## Table of density and effective hole mass for crystals of space group Pm-3m

We calculated the density and effective hole mass of 9 crystals of space group Pm-3m with r2SCAN, using VASP 6.6.1, and the results are given below.

```
crystal    density (g/cm³)  hole mass (mₑ)
Ca3PCl3               2.33            0.48
Ca3BiCl3              3.34            0.37
Li4I3Br               3.99            0.89
Ca3ZnO4               4.01            1.09
Sr4Se3S               4.27            0.48
Ca3PbF8               4.59            2.27
Sr3GeSe4              4.64            0.16
Li12Bi3Sb             4.72            0.25
CaZn3F8               4.83            2.15
```

No clear relation between effective hole mass and density showed up in this table. Of all entries, the density was highest for CaZn3F8 (4.83 g/cm³) and lowest for Ca3PCl3 (2.33 g/cm³).